**Calculated volume per atom, bulk modulus, Poisson's ratio and longitudinal speed of sound for crystals that contain lithium**

The following table collects the volume per atom, bulk modulus, Poisson's ratio and longitudinal speed of sound for 17 crystals that contain lithium. Every entry comes from a calculation with PET-OMat-S in UPET.

```
crystal       structure  volume per atom (Å³)  bulk modulus (GPa)  Poisson's ratio  longitudinal speed of sound (km/s)
LiPt7             Fm-3m                  15.1              207.99           0.3488                                4.00
Li2TaNbO6           R-3                  11.0              139.26           0.2197                                6.78
LiIn2Pd         Heusler                  18.1               66.66           0.3336                                3.57
NaLiAu2Ge2         Imm2                  19.6               52.46           0.3304                                3.14
LiY2ZnIn2         P-6m2                  23.3               52.37           0.2647                                4.01
Li5ZrP3            C2/c                  17.8               46.58           0.2316                                6.20
CaLi3MnAs3          R-3                  19.8               41.52           0.2849                                4.40
LiSbTe2            Imma                  28.6               41.44           0.2906                                3.50
Li2S               Pnma                  14.4               39.77           0.3000                                6.04
Li18Si7Ge          P3m1                  15.0               38.34           0.1978                                6.77
LiLaAg            P-6m2                  24.8               36.57           0.3765                                2.96
Li18Si3Ge5         P3m1                  15.3               36.26           0.1984                                5.52
CaLi4MgSi2          R3m                  18.9               31.06           0.2254                                6.02
Li2NiP2O7          Imma                  12.8               30.65           0.2431                                4.58
Li2GeSe3           Imm2                  24.3               28.26           0.3300                                3.40
Rb2Li2SeS          Pmm2                  25.7               21.91           0.2270                                3.61
SrLi2       cubic Laves                  32.3               12.60           0.4138                                3.00
```

In most rows, the longitudinal speed of sound is lower when the Poisson's ratio is higher. This is a tendency rather than a strict rule. A departure from this is found for Li2S and Rb2Li2SeS. Although the Poisson's ratio of Li2S is higher (0.3000 versus 0.2270), its longitudinal speed of sound is higher (6.04 km/s versus 3.61 km/s). Keep in mind that some of these crystals exist only on paper, and calculations of this kind cannot tell us whether all of them can be made.